# Computed minimum direct gap, ionisation energy and electron affinity of selected films with (010) faces that contain oxygen

We report calculated minimum direct gap, ionisation energy and electron affinity for 8 films with (010) faces that contain oxygen. Calculations used HSE06@PBE in GPAW. Structural relaxation was performed with PBEsol before the property calculations.

```json
[
  {"crystal": "Li2TaNbO6(010)", "crystal structure": "Amm2", "film": "9.8 Å", "minimum direct gap (eV)": 5.1, "ionisation energy (eV)": 8.8, "electron affinity (eV)": 3.7},
  {"crystal": "TaAlO4(010)", "crystal structure": "Pbcn", "film": "11.3 Å", "minimum direct gap (eV)": 5.4, "ionisation energy (eV)": 8.3, "electron affinity (eV)": 3.0},
  {"crystal": "TaInO4(010)", "crystal structure": "P2/c", "film": "11.6 Å", "minimum direct gap (eV)": 4.9, "ionisation energy (eV)": 8.3, "electron affinity (eV)": 3.5},
  {"crystal": "ZrO2(010)", "crystal structure": "Pca2_1", "film": "15.2 Å", "minimum direct gap (eV)": 5.3, "ionisation energy (eV)": 8.2, "electron affinity (eV)": 3.0},
  {"crystal": "ZrGeO4(010)", "crystal structure": "Cmmm", "film": "10.0 Å", "minimum direct gap (eV)": 2.7, "ionisation energy (eV)": 8.2, "electron affinity (eV)": 5.6},
  {"crystal": "Cd2SnO4(010)", "crystal structure": "–", "film": "10 Å, Cd at the surface", "minimum direct gap (eV)": 2.0, "ionisation energy (eV)": 7.1, "electron affinity (eV)": 5.1},
  {"crystal": "Nb2O5(010)", "crystal structure": "Pmmn", "film": "19.3 Å", "minimum direct gap (eV)": 3.8, "ionisation energy (eV)": 7.0, "electron affinity (eV)": 3.9},
  {"crystal": "TeO2(010)", "crystal structure": "P2_12_12_1", "film": "9.9 Å", "minimum direct gap (eV)": 4.1, "ionisation energy (eV)": 6.5, "electron affinity (eV)": 2.3}
]
```

The data show a general trend of electron affinity falling with increasing minimum direct gap. For Li2TaNbO6(010) and TeO2(010) the trend does not hold: Li2TaNbO6(010) has the larger minimum direct gap (5.1 eV, 4.1 eV for TeO2(010)), and its electron affinity of 3.7 eV is larger than the 2.3 eV of TeO2(010). For the subset of 3 crystals that contain tantalum, the mean minimum direct gap is 5.1 eV. For the remaining crystals it is 3.6 eV. Among the listed crystals, minimum direct gap is largest for TaAlO4(010) (5.4 eV) and smallest for Cd2SnO4(010) (2.0 eV).